### Volume per atom and density of crystals of three elements

We ran PBE calculations in the unnamed plane-wave code for 8 crystals of three elements. The table shows the resulting volume per atom and density. The mean atomic mass is not a calculated result. It follows from the formula.

```
crystal,structure,mean atomic mass (u),volume per atom (Å³),density (g/cm³)
Na4AlO,P4/mcc,22,21.80,1.71
ZnSn2N3,Imm2,57,15.09,6.33
Zn2SeS,P4/mmm,60,19.23,5.22
ScBBr6,P4/mnc,67,35.76,3.11
SnBi2O5,Amm2,77,29.59,4.33
Be4Pt2Os,P6/mmm,88,13.72,10.66
HfWSi3,R-3m,89,19.00,7.81
Zr3SnSe,P4/mmm,94,30.12,5.20
```

In most cases, the crystal with the higher density has the smaller volume per atom. Zr3SnSe is an exception. Its density is higher than that of Na4AlO (5.20 g/cm³ against 1.71 g/cm³), but its volume per atom is larger (30.12 Å³ against 21.80 Å³).

Although Zr3SnSe has more room per atom, it is denser than Na4AlO. Its atoms are heavier on average, 94 u against 22 u. Since density is mass per atom over volume per atom, this explains it. With 5.22 g/cm³ and 5.20 g/cm³, Zn2SeS and Zr3SnSe are nearly equal in density. Their volume per atom is not: 19.23 Å³ versus 30.12 Å³. The largest volume per atom is found for ScBBr6 (35.76 Å³), the smallest volume per atom for Be4Pt2Os (13.72 Å³).